Calculated maximum zone-centre phonon frequency without LO shift and density of crystals that contain aluminium

Calculated with SevenNet-0 in SevenNet, the maximum zone-centre phonon frequency without LO shift and density of 9 crystals that contain aluminium are summarized in the following table.

```
crystal     structure  max. phonon at Γ, no LO shift (cm⁻¹)  density (g/cm³)
LaYAl2O6        I-42m                                   736              5.8
La2AlGaO6        C2/m                                   693              6.7
ScAlN2           P3m1                                   683              3.3
Al4Bi2SbP        P3m1                                   404              4.9
Hf3AlC          Pm-3m                                   391             10.6
Al3Co2Ag           Cm                                   379              6.2
MnAlFeSb         P2_1                                   364              7.4
AlGaPt10P2       Pmmm                                   273             16.2
Al2CuIr        P4/mmm                                   255              9.4
```

LaYAl2O6 shows the highest maximum zone-centre phonon frequency without LO shift in the set, 736 cm⁻¹, and Al2CuIr the lowest, 255 cm⁻¹. A higher maximum zone-centre phonon frequency without LO shift mostly goes together with a lower density. One departure from this trend involves LaYAl2O6 and ScAlN2: although the maximum zone-centre phonon frequency without LO shift of LaYAl2O6 is higher (736 cm⁻¹ versus 683 cm⁻¹), its density, 5.8 g/cm³, is higher than that of ScAlN2, 3.3 g/cm³.